Calculated values of basal-plane product of resistivity and mean free path and c-axis Drude plasma energy follow for 8 crystals that contain molybdenum. Method: PBEsol. Program: VASP.

<table>
<tr><th>crystal</th><th>structure</th><th>basal-plane product of resistivity and mean free path (×10⁻¹⁶ Ω m²)</th><th>c-axis Drude plasma energy (eV)</th></tr>
<tr><td>TiMoSi4</td><td>P4/mmm</td><td>12.536</td><td>3.46</td></tr>
<tr><td>TaMo2CN2</td><td>P3m1</td><td>11.995</td><td>3.31</td></tr>
<tr><td>Ti3Cu2Mo</td><td>P-3m1</td><td>10.117</td><td>3.79</td></tr>
<tr><td>Ti2Ru3Mo</td><td>P4/mmm</td><td>8.637</td><td>3.73</td></tr>
<tr><td>W2Mo</td><td>I4/mmm</td><td>7.459</td><td>7.79</td></tr>
<tr><td>WMo</td><td>P4/mmm</td><td>7.147</td><td>7.87</td></tr>
<tr><td>WMo2</td><td>P4/mmm</td><td>6.731</td><td>7.92</td></tr>
<tr><td>TiTaMo2</td><td>P4/mmm</td><td>4.845</td><td>7.83</td></tr>
</table>

The lowest c-axis Drude plasma energy is that of TaMo2CN2, 3.31 eV. The highest is that of WMo2, 7.92 eV. As a rule, though with exceptions, a crystal with a higher c-axis Drude plasma energy here has a smaller basal-plane product of resistivity and mean free path. TiMoSi4 goes against this. Its c-axis Drude plasma energy is higher than that of TaMo2CN2 (3.46 eV against 3.31 eV), yet its basal-plane product of resistivity and mean free path is larger (12.536 ×10⁻¹⁶ Ω m² against 11.995 ×10⁻¹⁶ Ω m²). The 3 crystals that contain tungsten have a mean c-axis Drude plasma energy of 7.86 eV. The others average 4.42 eV.